### Debye temperature, elastic constant C11 and formation energy in a set of crystals of space group P4/mmm that contain rhodium

Here we look at 10 crystals of space group P4/mmm that contain rhodium. Their Debye temperature, elastic constant C11 and formation energy were calculated with PBEsol in the unnamed code and are given in the table.

| crystal | elastic Debye temperature (K) | C11 (GPa) | formation energy (eV/atom) |
|---|---|---|---|
| AgRh3 | 409 | 418.6 | 0.137 |
| Pt5Rh | 281 | 422.3 | −0.009 |
| In6Rh | 96 | 78.8 | −0.100 |
| Al5RhWMo | 415 | 226.7 | −0.162 |
| In2Rh | 282 | 192.7 | −0.326 |
| GaRh5P | 412 | 340.6 | −0.433 |
| NbPtRh2 | 448 | 442.8 | −0.622 |
| Al4Ni3Rh | 476 | 220.4 | −0.756 |
| Al4CuRh5 | 495 | 335.3 | −0.881 |
| Al2RhRu | 544 | 380.9 | −0.893 |

AgRh3 has the highest formation energy here, 0.137 eV/atom, while Al2RhRu has the lowest formation energy, −0.893 eV/atom. As a rule of thumb for this table, the formation energy is lower in crystals whose Debye temperature is higher. The tendency does not hold everywhere. Compare AgRh3 and In6Rh: the Debye temperature is 409 K for AgRh3 and 96 K for In6Rh, while the formation energy is 0.137 eV/atom for AgRh3 and −0.100 eV/atom for In6Rh, so the formation energy of AgRh3 is higher. The 4 crystals that contain aluminium have a mean formation energy of −0.673 eV/atom, the others one of −0.226 eV/atom. Compare AgRh3 and GaRh5P. Their Debye temperatures are close, at 409 K and 412 K, while the formation energy is 0.137 eV/atom for AgRh3 and −0.433 eV/atom for GaRh5P.